For 8 point defects in crystals that contain scandium, the change in volume per atom and distance to the site's neighbours given below were calculated with PBEsol using Quantum ESPRESSO.

```
crystal    crystal structure                      defect  change in volume (%)  mean distance to neighbours (Å)
ScTlS2              P6_3/mmc                      25% Sn                  1.91                             2.68
Y3Sc2InN6               P2/m  Sr-doped, cell of 24 atoms                  3.91                             2.52
Y2ScAlN4                 R3m   O-doped, cell of 32 atoms                 −0.31                             2.33
Sc5AlN6                 P2/m   O-doped, cell of 24 atoms                 −0.52                             2.24
ScN              zinc blende                     3.7% Mg                 −0.13                             2.14
ScGaN2                  R-3m  Ti-doped, cell of 28 atoms                 −1.12                             2.13
ScInN2                  P2/m                    12.5% Si                 −1.73                             2.08
Sc2GaN3                P-3m1  Si-doped, cell of 24 atoms                 −2.06                             2.02
```

Crystals with a larger distance to the site's neighbours mostly have a larger change in volume per atom as well. For ScTlS2 with 25% Sn and Sr-doped Y3Sc2InN6, the distance to the site's neighbours is 2.68 Å and 2.52 Å, and the change in volume per atom is 1.91 % and 3.91 %. Here the crystal with the larger distance to the site's neighbours has the smaller change in volume per atom, against the tendency. Of all entries, ScTlS2 with 25% Sn has the largest distance to the site's neighbours (2.68 Å) and Si-doped Sc2GaN3 has the smallest (2.02 Å).